## Crystals of space group P4/mbm that contain tin: lattice parameter a, formation energy and density

The table below lists lattice parameter a, formation energy and density for 6 crystals of space group P4/mbm that contain tin, calculated with SevenNet-0 in SevenNet 0.13.0. The mean atomic mass in the table is not a result of the calculations. It follows directly from the chemical formula.

```
crystal	mean atomic mass (u)	a (Å)	formation energy (eV/atom)	density (g/cm³)
Mg2Ni2Sn	56.94	6.5560	-0.20	5.7
Ga2Ni2Sn	75.11	7.1841	-0.23	8.3
Hf2Ni2Sn	118.62	7.0868	-0.59	11.6
Sc2Ni2Sn	65.20	7.0740	-0.65	6.3
Sr2RuSnO6	49.10	5.6386	-2.02	6.2
Sr2ZrSnO6	48.12	5.8051	-2.77	5.7
```

The data show that a larger lattice parameter a is usually found alongside a higher mean atomic mass. One departure from this concerns Hf2Ni2Sn and Ga2Ni2Sn. Although the mean atomic mass of Hf2Ni2Sn is higher, at 118.62 u against 75.11 u, its lattice parameter a is smaller, at 7.0868 Å against 7.1841 Å. Among these crystals the lattice parameter a is largest for Ga2Ni2Sn (7.1841 Å) and smallest for Sr2RuSnO6 (5.6386 Å).